# Crystals of space group R-3m that contain oxygen compared by density of states near the Fermi level and Fermi velocity

The table below lists the density of states near the Fermi level and Fermi velocity of 13 crystals of space group R-3m that contain oxygen, calculated with PBEsol in FLEUR. All structures were first relaxed with r2SCAN, and the properties were then calculated on those geometries. The mean atomic mass in the table is not a calculated result but follows directly from the chemical formula.

\begin{tabular}{lrrr}
\hline
crystal & DOS within 0.2 eV of the Fermi level (states/eV per atom) & mean Fermi velocity (×10⁵ m/s) & mean atomic mass (u) \\
\hline
Sc2AsO & 0.434 & 4.356 & 45 \\
NiPdO2 & 0.606 & 3.110 & 49 \\
CuPdO2 & 0.796 & 3.018 & 50 \\
InAuO2 & 0.180 & 1.889 & 86 \\
CoNiO2 & 0.554 & 2.088 & 37 \\
VGaO2 & 0.662 & 3.028 & 38 \\
NiAgO2 & 0.582 & 2.434 & 50 \\
NiAuO2 & 0.538 & 2.729 & 72 \\
LiNiO2 & 0.606 & 1.643 & 24 \\
AgAuO2 & 0.455 & 3.183 & 84 \\
LiMoO2 & 0.251 & 6.602 & 34 \\
ZnPdO2 & 0.679 & 3.764 & 51 \\
TaGaO2 & 0.339 & 6.730 & 71 \\
\hline
\end{tabular}

No consistent pattern links the Fermi velocity to the density of states near the Fermi level among these crystals. At 6.730 ×10⁵ m/s, the Fermi velocity of TaGaO2 is the highest listed, whereas that of LiNiO2, at 1.643 ×10⁵ m/s, is the lowest. Taking only the 5 crystals that contain nickel, the Fermi velocity averages 2.401 ×10⁵ m/s, whereas the others average 4.071 ×10⁵ m/s.